This table covers 9 crystals that contain sulfur. For each crystal it gives the effective electron mass, band gap and formation energy. The values come from calculations with PBEsol in VASP 6.6.1.

| crystal | structure | electron mass (mₑ) | band gap (eV) | formation energy (eV/atom) |
|---|---|---|---|---|
| Al4Cu4Te3SeS4 | P1 | 0.2 | 1.083 | -0.557 |
| Mg3Zn5S8 | Pm | 0.2 | 2.479 | -1.029 |
| Ag5AsS4 | Cmc2_1 | 0.2 | 0.695 | -0.077 |
| Na4ZnCdS4 | I222 | 0.2 | 2.004 | -0.930 |
| Mg3ZnS4 | Cmmm | 0.3 | 1.191 | -1.242 |
| ZnSnS2 | Pm | 0.3 | 0.400 | -0.500 |
| Pt4TeS7 | R3m | 0.3 | 0.824 | -0.402 |
| Cs4SnTeS3 | R3m | 0.5 | 1.814 | -0.948 |
| SiPbS4 | I-4 | 0.6 | 0.848 | -0.332 |

Crystals with a higher formation energy mostly have a smaller band gap. An exception is Na4ZnCdS4. Its formation energy of -0.930 eV/atom is higher than the -1.242 eV/atom of Mg3ZnS4. Its band gap of 2.004 eV is larger than the 1.191 eV of Mg3ZnS4. 4 crystals in the table contain zinc. Their mean formation energy is -0.925 eV/atom. The mean for the others is -0.463 eV/atom. Ag5AsS4 has the highest formation energy, with -0.077 eV/atom. Mg3ZnS4 has the lowest, with -1.242 eV/atom.